The table below lists volume per atom and formation energy for 15 crystals of space group R-3m that contain selenium, all calculated with LDA in CP2K 2026.2.

| crystal | volume per atom (Å³) | formation energy (eV/atom) |
|---|---|---|
| Mo4Se3 | 16.6 | 0.0943 |
| Ge2Pb3Se5 | 24.6 | −0.3787 |
| NaTlSe2 | 24.3 | −0.5266 |
| AgAsSe2 | 20.1 | −0.0972 |
| AgBiSe2 | 23.3 | −0.2159 |
| Sc2Te2Se | 25.4 | −1.4235 |
| Mg3ZnSe4 | 19.6 | −0.9996 |
| CuBiSe2 | 21.2 | −0.1478 |
| MgCdSe2 | 21.2 | −0.8129 |
| ZrSn3Se8 | 25.3 | −0.5200 |
| Cs2CdSe2O6 | 17.8 | −1.4017 |
| SnSb2Te2Se2 | 27.4 | −0.1213 |
| Cd2TeSe | 24.2 | −0.3385 |
| SnPbSe2 | 26.3 | −0.4504 |
| Bi2TeSe2 | 29.0 | −0.2506 |

Knowing the formation energy of a crystal here tells you little about its volume per atom. A mean formation energy of −0.8510 eV/atom holds for the 3 crystals that contain cadmium, while the rest average −0.4198 eV/atom.

Measured volumes are usually slightly larger than those from LDA. The densities here are therefore likely slightly too high.